Below: formation energy and volume per atom for 10 crystals that contain tin, as calculated with PBEsol in VASP. The column for mean atomic mass came from the chemical formula alone, not from any calculation.

| crystal | structure | formation energy (eV/atom) | volume per atom (Å³) | mean atomic mass (u) |
|---|---|---|---|---|
| MnCoSn2O6 | R3 | -1.3922 | 11.55 | 44.7 |
| Sr2ZrSnO6 | Fm-3m | -2.8632 | 13.75 | 48.1 |
| La2ZnSnO6 | R-3 | -2.6010 | 12.92 | 55.8 |
| Si8GeSn2Pb | Cm | 0.1842 | 23.74 | 61.8 |
| BaSn2PbO6 | Fm-3m | -1.8850 | 13.84 | 67.8 |
| HfPt2SnS8 | C2/c | -0.6763 | 20.99 | 78.7 |
| InCuSn | Cm | 0.0799 | 20.73 | 99.0 |
| AuPtGe5Sn3 | P1 | -0.1026 | 20.32 | 111.1 |
| Si4Sn3Pb5 | P3m1 | 0.3181 | 28.98 | 125.4 |
| Au3SnBi2 | C2/m | 0.0373 | 23.47 | 187.9 |

A larger volume per atom tended to go with a higher formation energy in this table. Sr2ZrSnO6 and MnCoSn2O6 were one exception. Although Sr2ZrSnO6 had the larger volume per atom (13.75 Å³, against 11.55 Å³ for MnCoSn2O6), its formation energy of -2.8632 eV/atom was lower than the -1.3922 eV/atom of MnCoSn2O6. Averaged over the 4 crystals that contain oxygen, the volume per atom was 13.02 Å³, against 23.04 Å³ for the rest.